Here we turn to 7 elemental crystals, whose density and volume per atom were calculated with PBEsol+D3(BJ). All calculations were made in VASP, and the table below sets out the results.

```
crystal        density (g/cm³)  volume per atom (Å³)
Al (fcc)                  2.88                 15.56
Si (I4_1/amd)             3.21                 14.51
Se (diamond)              4.44                 29.56
Ge (P4_32_12)             6.17                 19.54
Ge (P6/mmm)               6.82                 17.68
Pb (fcc)                 12.07                 28.50
Rh (fcc)                 12.98                 13.16
```

The highest density in the table belongs to Rh (12.98 g/cm³), the lowest to Al (2.88 g/cm³). If one sorts the table by density, the volume per atom shows no clear pattern along the list. The mean atomic mass divided by the volume per atom gives the density. A factor of 1.6605 converts this from u per Å³ to g/cm³.